The table lists the density and volume per atom of 12 crystals of space group Cmcm. All values were calculated with PBEsol in VASP 6.6.1.

| crystal | density (g/cm³) | volume per atom (Å³) |
|---|---|---|
| NaNiF3 | 4.186 | 11.001 |
| ScCu | 5.271 | 17.091 |
| CaCoSeO | 5.198 | 15.492 |
| SrLaCuO4 | 6.520 | 12.882 |
| NdAl2Ni | 5.844 | 18.250 |
| AlAs | 4.681 | 18.075 |
| NbCu | 8.951 | 14.512 |
| MgAl2O4 | 3.938 | 8.569 |
| GaRe3 | 17.782 | 14.669 |
| Na2CrO4 | 2.806 | 13.693 |
| NbSi | 6.648 | 15.110 |
| Si3Ge | 3.155 | 20.641 |

Sorting by volume per atom leaves the density scattered without a visible pattern. Density is the mean atomic mass divided by the volume per atom. With mass in u and volume in Å³, multiply by 1.6605 to get g/cm³. NbCu and GaRe3 are almost level in volume per atom, at 14.512 Å³ and 14.669 Å³. In density they are well apart, at 8.951 g/cm³ and 17.782 g/cm³.